Crystals of space group Pmmm, calculated volume per atom and bulk modulus

The table lists the volume per atom and bulk modulus of 14 crystals of space group Pmmm, as calculated with MACE-MPA-0 in MACE.

```
crystal,volume per atom (Å³),bulk modulus (GPa)
Mg3SiTe,26.964,38.7
HfIrRu2O8,11.536,219.7
Al7Cu4Ru,16.160,105.9
TaInB4,10.239,204.3
Ba3SrBiSb,43.193,21.8
BaSrTiMnO6,12.421,146.3
HfTiV2O8,11.090,206.2
HfMoB4,9.371,256.3
Y2PBrCl2,28.573,50.8
MgZnCdSnO4,12.757,118.7
Hf3VN4,11.132,258.2
TiSnO4,11.648,187.8
MnCoPt2,14.142,205.2
Al6Cu5Rh,13.214,132.8
```

Of all crystals in the table, Ba3SrBiSb has the lowest bulk modulus (21.8 GPa) and Hf3VN4 the highest (258.2 GPa). A tendency can be seen for the volume per atom to be smaller in crystals whose bulk modulus is higher. An exception is found for HfIrRu2O8 and TaInB4: the bulk modulus of HfIrRu2O8 is higher (219.7 GPa against 204.3 GPa), yet its volume per atom is larger (11.536 Å³ against 10.239 Å³). Another exception is given by MnCoPt2 and BaSrTiMnO6. The higher bulk modulus is found for MnCoPt2 (205.2 GPa against 146.3 GPa), but its volume per atom of 14.142 Å³ is larger than the 12.421 Å³ of BaSrTiMnO6. The mean bulk modulus is 235.1 GPa for the 4 crystals that contain hafnium and 121.2 GPa for all others.